The table gives density and volume per atom of 10 crystals that contain germanium. These are calculated values, obtained with Tersoff in LAMMPS 22 Jul 2025. Unlike the other columns, mean atomic mass is not a calculated value. It is set by the formula.

\begin{tabular}{lrrr}
\hline
crystal & density (g/cm³) & mean atomic mass (u) & volume per atom (Å³) \\
\hline
SiGe11 (P3m1) & 5.11 & 69 & 22.39 \\
SiGe4 (Imma) & 4.79 & 64 & 22.07 \\
SiGe2 (C222\_1) & 4.69 & 58 & 20.48 \\
SiGe2 (Pmn2\_1) & 4.42 & 58 & 21.71 \\
Si3Ge5 (P-43m) & 4.30 & 56 & 21.60 \\
SiGe (Pmma) & 3.93 & 50 & 21.27 \\
Si5Ge3 (P1) & 3.86 & 45 & 19.27 \\
Si9Ge5 (C2) & 3.49 & 44 & 20.91 \\
Si4Ge (Cm) & 2.99 & 37 & 20.52 \\
Si11Ge (P-4m2) & 2.61 & 32 & 20.23 \\
\hline
\end{tabular}

The volume per atom ranges from 19.27 Å³ for Si5Ge3 to 22.39 Å³ for SiGe11. The trend is positive. Crystals whose mean atomic mass is higher usually show a larger volume per atom. SiGe2 (C222_1) and SiGe do not fit. With 58 u against 50 u, SiGe2 (C222_1) has the higher mean atomic mass. Its volume per atom, 20.48 Å³, is nonetheless smaller than that of SiGe, 21.27 Å³.